## Table of surface energy, mean nearest-neighbour distance and work function for films with (111) faces

Listed below are 10 films with (111) faces with their surface energy, mean nearest-neighbour distance and work function, all calculated in VASP with LDA.

```json
[
  {"crystal": "YSn3(111)", "crystal structure": "Cu3Au type", "film": "10.6 Å", "surface energy (J/m²)": 0.6, "mean nearest-neighbour distance (Å)": 3.11, "work function (eV)": 4.12},
  {"crystal": "LuIn3(111)", "crystal structure": "Cu3Au type", "film": "7.7 Å", "surface energy (J/m²)": 0.9, "mean nearest-neighbour distance (Å)": 3.10, "work function (eV)": 4.24},
  {"crystal": "LuMg3(111)", "crystal structure": "Cu3Au type", "film": "5.2 Å", "surface energy (J/m²)": 0.9, "mean nearest-neighbour distance (Å)": 3.04, "work function (eV)": 3.88},
  {"crystal": "Au(111)", "crystal structure": "fcc", "film": "4.7 Å", "surface energy (J/m²)": 1.1, "mean nearest-neighbour distance (Å)": 2.87, "work function (eV)": 5.87},
  {"crystal": "AuSn2(111)", "crystal structure": "fluorite", "film": "7.7 Å", "surface energy (J/m²)": 0.5, "mean nearest-neighbour distance (Å)": 2.82, "work function (eV)": 4.20},
  {"crystal": "PtSn2(111)", "crystal structure": "fluorite", "film": "11.3 Å", "surface energy (J/m²)": 0.7, "mean nearest-neighbour distance (Å)": 2.73, "work function (eV)": 4.38},
  {"crystal": "W(111)", "crystal structure": "bcc", "film": "12.9 Å", "surface energy (J/m²)": 4.0, "mean nearest-neighbour distance (Å)": 2.60, "work function (eV)": 4.43},
  {"crystal": "Ni(111)", "crystal structure": "fcc", "film": "13.8 Å", "surface energy (J/m²)": 2.5, "mean nearest-neighbour distance (Å)": 2.41, "work function (eV)": 5.50},
  {"crystal": "NiSi2(111)", "crystal structure": "fluorite", "film": "15.6 Å", "surface energy (J/m²)": 1.3, "mean nearest-neighbour distance (Å)": 2.30, "work function (eV)": 4.75},
  {"crystal": "CoSi2(111)", "crystal structure": "fluorite", "film": "15.3 Å", "surface energy (J/m²)": 1.8, "mean nearest-neighbour distance (Å)": 2.28, "work function (eV)": 5.27}
]
```

The surface energy ranges from 0.5 J/m² for AuSn2(111) to 4.0 J/m² for W(111). Crystals with a higher surface energy tend to have a larger work function, though not in every case. W(111) has a higher surface energy than Au(111) (4.0 J/m² against 1.1 J/m²). Its work function, at 4.43 eV, is nevertheless smaller than the 5.87 eV of Au(111). Averaged over the 3 crystals that contain tin, the surface energy is 0.6 J/m², against 1.8 J/m² for the rest.